Calculated maximum zone-centre phonon frequency without LO shift, minimum optical phonon frequency and density of states near the Fermi level for crystals that contain selenium

Calculations with PBE+D3(BJ) in the unnamed plane-wave code gave the maximum zone-centre phonon frequency without LO shift, minimum optical phonon frequency and density of states near the Fermi level of the 11 crystals that contain selenium listed here.

| crystal | structure | max. phonon at Γ, no LO shift (cm⁻¹) | min. optical phonon at Γ (cm⁻¹) | DOS within 0.2 eV of the Fermi level (states/eV per atom) |
|---|---|---|---|---|
| TaSeS | P3m1 | 357.34 | 154.1 | 0.5 |
| HfTaSe4 | C2/m | 244.41 | 71.7 | 0.3 |
| SnTeSe | R3m | 168.94 | 66.8 | 0.6 |
| TaSn2SeS5 | Cm | 356.48 | 50.9 | 0.2 |
| HfTiSe4 | P-3m1 | 288.65 | 30.2 | 0.2 |
| NbWSe4 | P-6m2 | 314.57 | 25.3 | 0.5 |
| NbTeSe | P-6m2 | 289.29 | 21.9 | 1.1 |
| TaSeS | P-6m2 | 386.72 | 19.7 | 0.8 |
| MoSnTe2Se2 | P-6m2 | 338.75 | 15.6 | 0.3 |
| SnSeS | P6_3mc | 280.94 | -65.7 | 0.4 |
| Ga2SeS2 | P-3m1 | 335.31 | -144.2 | 0.4 |

Of the entries, 3 contain tellurium. Their mean density of states near the Fermi level was 0.7 states/eV per atom, compared with 0.4 states/eV per atom for the others. The density of states near the Fermi level showed no clear dependence on minimum optical phonon frequency across the table. For the phonon frequencies below, imaginary modes were recorded with a negative sign. The presence of such a mode showed that the structure did not correspond to a stable form.